For 10 crystals of space group Pca2_1, the density, lattice parameter c and minimum direct gap were calculated with PBEsol in VASP. The results are given in the following table.

| crystal | density (g/cm³) | c (Å) | minimum direct gap (eV) |
|---|---|---|---|
| HfO2 | 10.70 | 5.0210 | 4.6 |
| ZrO2 | 6.07 | 5.0739 | 4.0 |
| GaAlN2 | 4.75 | 5.0935 | 3.0 |
| SnPbO3 | 8.40 | 5.3559 | 2.1 |
| LiSnNO | 4.99 | 5.3400 | 1.5 |
| IrSbS | 10.48 | 6.0324 | 1.5 |
| ScAlN2 | 3.55 | 4.6132 | 1.4 |
| IrSbSe | 11.02 | 6.1853 | 1.2 |
| ZrS2 | 4.42 | 6.0848 | 1.1 |
| CdHgS2 | 6.22 | 6.7630 | 0.3 |

A tendency is apparent: where the minimum direct gap is larger, the lattice parameter c is usually smaller. The tendency is not followed by GaAlN2 and ScAlN2. Here GaAlN2 has the larger minimum direct gap, 3.0 eV compared with 1.4 eV, while its lattice parameter c of 5.0935 Å is larger than the value of 4.6132 Å for ScAlN2.

At 6.7630 Å, the lattice parameter c of CdHgS2 is the largest in this set. That of ScAlN2, at 4.6132 Å, is the smallest. For the 3 crystals in the table that contain sulfur, the mean lattice parameter c amounts to 6.2934 Å. The remaining crystals average 5.2404 Å.